The table lists the net spin moments per atom of 9 crystals that contain chromium, calculated with LDA in GPAW. The geometries were taken from an earlier relaxation with rev-vdW-DF2. Mean atomic masses are given for reference and were obtained from the formulae, not from the calculations.

| crystal | mean atomic mass (u) | net moment per atom (μB) |
|---|---|---|
| CrBr2 (P-1) | 70.60 | 0.00 |
| Cr2TeSe (P4mm) | 77.64 | 0.15 |
| CrNiAs2Se6 (C2) | 73.44 | 0.20 |
| CrAgP2Se6 (C2) | 69.56 | 0.30 |
| NbCrSe4 (Pmn2_1) | 76.80 | 0.39 |
| CrPtSe4 (P-3m1) | 93.83 | 0.40 |
| CrGaS2I2 (Pmm2) | 73.27 | 0.50 |
| VCrTe4 (P2/m) | 102.22 | 0.58 |
| CrS2 (I-42d) | 38.71 | 0.64 |

The net spin moment per atom is largest for CrS2, with 0.64 μB, and smallest for CrBr2, with 0.00 μB. The mean atomic mass and the net spin moment per atom do not appear to be related in any clear way here. These results do not show that every crystal listed can be made. Some of them exist only on paper.